**Shear modulus, formation energy and Debye temperature of crystals that contain copper**

For 15 crystals that contain copper we calculated the shear modulus, formation energy and Debye temperature with PBEsol, using the unnamed code. The results are collected in the table below.

| crystal | structure | shear modulus (GPa) | formation energy (eV/atom) | elastic Debye temperature (K) |
|---|---|---|---|---|
| CdCu2SnSe3S | Cm | 22 | -0.3647 | 234.2 |
| CdCu2SnSeS3 | Cm | 24 | -0.4182 | 261.5 |
| Ga2Cu2Te3S | C2 | 29 | -0.3073 | 255.3 |
| CuAuSn2 | P-3m1 | 32 | -0.1552 | 217.2 |
| Cu2Si | P-62m | 36 | -0.0475 | 327.6 |
| ScInCu2O4 | C2/m | 39 | -1.7615 | 378.8 |
| AlCu | R-3m | 46 | -0.1157 | 400.2 |
| NiCu2Pd3Sn2 | Pmmm | 48 | -0.3002 | 293.2 |
| TiTaCu | P4/nmm | 66 | -0.0753 | 335.5 |
| Sc3CuO | Pm-3m | 68 | -1.3344 | 509.7 |
| Ta2Al5Cu | P4/mmm | 85 | -0.1961 | 445.4 |
| TaCu2 | P6/mmm | 90 | 0.0133 | 371.2 |
| Ta4Cu3 | P6/mmm | 93 | 0.0226 | 341.7 |
| TiCuRuW | P4mm | 96 | -0.0900 | 395.2 |
| AlCuMo | Imma | 114 | -0.1728 | 534.9 |

Of the crystals considered, AlCuMo has the highest shear modulus, at 114 GPa, whereas CdCu2SnSe3S, at 22 GPa, has the lowest. A higher shear modulus is, on the whole, accompanied by a higher Debye temperature. This tendency is not without exceptions. Ta4Cu3 has a higher shear modulus than AlCu (93 GPa against 46 GPa), yet its Debye temperature is lower (341.7 K against 400.2 K).